### Computed elastic constant C12, minimum direct gap and minimum optical phonon frequency of crystals of three elements

All 7 crystals of three elements in the table were run through Quantum ESPRESSO 7.5 with PBE to obtain their elastic constant C12, minimum direct gap and minimum optical phonon frequency.

```
crystal                    C12 (GPa)  minimum direct gap (eV)  min. optical phonon at Γ (cm⁻¹)
Si5PbC6 (P31m)                 93.50                      2.6                              156
ScAlN2 (P4/mmm)                49.86                      0.8                              152
ScInN2 (P4/nmm)                62.13                      0.6                              112
LuBiO3 (P3m1)                 137.60                      1.8                               76
CaPbS2 (P4/mmm)                45.36                      0.8                               69
PtPb3S8 (R-3m)                 15.35                      0.3                               41
LiPbI3 (cubic perovskite)       4.10                      1.4                             −149
```

The highest elastic constant C12 in the table belongs to LuBiO3 (137.60 GPa), the lowest elastic constant C12 to LiPbI3 (4.10 GPa). Set side by side, minimum optical phonon frequency and elastic constant C12 mostly move in the same direction, a higher minimum optical phonon frequency going with a higher elastic constant C12. An exception is ScAlN2 against LuBiO3. Its minimum optical phonon frequency is higher (152 cm⁻¹ against 76 cm⁻¹), yet its elastic constant C12 is lower (49.86 GPa against 137.60 GPa). Mean elastic constant C12: 39.58 GPa for the 4 crystals that contain lead, 83.20 GPa for all others.

In this table, a minus sign on a phonon frequency means that the frequency is imaginary, and with such a mode the structure cannot be stable in its present form.